Table: density of states near the Fermi level and mean nearest-neighbour distance of crystals that contain platinum

Values of density of states near the Fermi level and mean nearest-neighbour distance were calculated for 15 crystals that contain platinum using r2SCAN in VASP and are tabulated here.

| crystal | structure | DOS within 0.2 eV of the Fermi level (states/eV per atom) | mean nearest-neighbour distance (Å) |
|---|---|---|---|
| MgPt | P2_13 | 0.38 | 2.645 |
| ScGaPt2 | Heusler | 0.42 | 2.758 |
| La2In3Pt3 | Amm2 | 0.47 | 2.897 |
| HfNiPt2Si4 | Pm | 0.38 | 2.399 |
| CoPt2Si6 | P-3m1 | 0.16 | 2.361 |
| PdPtSiGe | P2_1/m | 0.26 | 2.450 |
| MnFe2NiPt2 | P4/mmm | 0.75 | 2.599 |
| TiPtSiGe | Pmc2_1 | 0.51 | 2.501 |
| AgPt | CsCl type | 1.10 | 2.765 |
| MnPtO2 | R-3m | 0.45 | 2.001 |
| Ta2Al5Pt | P4/mmm | 0.76 | 2.731 |
| Ni4PtGe | P-6m2 | 1.18 | 2.402 |
| Ag4Pt | Im-3m | 0.24 | 2.622 |
| Cu4Ag3Pt | Pmm2 | 0.23 | 2.631 |
| InPt | CsCl type | 0.33 | 2.847 |

The largest and smallest values of density of states near the Fermi level are found for Ni4PtGe (1.18 states/eV per atom) and CoPt2Si6 (0.16 states/eV per atom) respectively. In this set, the mean nearest-neighbour distance does not follow the density of states near the Fermi level in any clear way. Averaged over the 3 crystals that contain nickel, the density of states near the Fermi level is 0.77 states/eV per atom. For the rest of the table the mean is 0.44 states/eV per atom.